**Band gap and electron affinity of films that contain phosphorus**

Entries: 10 films that contain phosphorus. For each, band gap and electron affinity as calculated with r2SCAN (GPAW). Crystal structures were relaxed with PBEsol before these calculations.

```
crystal           crystal structure    film  band gap (eV)  electron affinity (eV)
Al2GaAsP2(11-20)               P3m1   5.9 Å          0.628                    5.08
Al3AsP2(11-20)                 P3m1   9.8 Å          1.198                    4.64
AlGaBP3(010)                   Imm2   7.2 Å          0.443                    4.80
AlGaInP3(11-20)                P3m1   5.9 Å          0.796                    4.90
InP(110)                zinc blende  10.4 Å          1.312                    4.09
In2SbP(11-20)                   R3m   8.8 Å          1.241                    3.82
Ga3As2P(100)                   Imm2   7.9 Å          1.341                    4.02
Ba5P4(001)                     Pnma   8.4 Å          1.049                    1.08
AlGa2As2P(100)                I-4m2   5.9 Å          0.493                    4.97
GaInP2(11-20)                  P3m1   8.0 Å          1.958                    3.71
```

Al2GaAsP2(11-20) has the largest electron affinity in the table, 5.08 eV. Ba5P4(001) has the smallest, 1.08 eV. In most rows a larger band gap goes with a smaller electron affinity. Exception: InP(110) has the larger band gap (1.312 eV vs 1.049 eV for Ba5P4(001)), but its electron affinity is larger (4.09 eV vs 1.08 eV).